Crystals of space group Cm: calculated mean nearest-neighbour distance, formation energy, effective hole mass and effective electron mass

The table lists mean nearest-neighbour distance, formation energy, effective hole mass and effective electron mass for 11 crystals of space group Cm, all calculated at the PBE level with the unnamed code.

| crystal | mean nearest-neighbour distance (Å) | formation energy (eV/atom) | hole mass (mₑ) | electron mass (mₑ) |
|---|---|---|---|---|
| MgZn3Cd2Hg2Se8 | 2.5476 | -0.6180 | 0.1 | 0.051 |
| MgCd4Te4S | 2.7309 | -0.5681 | 0.2 | 0.092 |
| Al2Ga3In3N8 | 1.9777 | -0.3789 | 0.4 | 0.117 |
| Mg2ZnCdSe4 | 2.5493 | -0.9494 | 0.4 | 0.141 |
| Al6SbAs3P2 | 2.4451 | -0.4561 | 0.3 | 0.176 |
| Mg4ZnHgSe2S4 | 2.4706 | -1.0596 | 0.6 | 0.206 |
| Mg2ZnCdS4 | 2.4232 | -1.0747 | 0.6 | 0.215 |
| Mg2ZnCdO4 | 2.0160 | -1.8920 | 0.8 | 0.239 |
| In4BrCl3 | 2.9062 | -0.8342 | 0.5 | 0.287 |
| Si2SnC3 | 1.9347 | 0.2074 | 0.4 | 0.318 |
| Sc2AlGaInN5 | 2.1058 | -0.8386 | 0.5 | 0.560 |

Sorting by effective hole mass puts the crystals roughly, but not strictly, in order of falling formation energy. Si2SnC3 and MgZn3Cd2Hg2Se8 go against this: Si2SnC3 has the larger effective hole mass (0.4 mₑ against 0.1 mₑ), yet its formation energy is higher, 0.2074 eV/atom against -0.6180 eV/atom. Between MgZn3Cd2Hg2Se8 (0.1 mₑ) and Mg2ZnCdO4 (0.8 mₑ) lies the whole spread of effective hole mass in this table.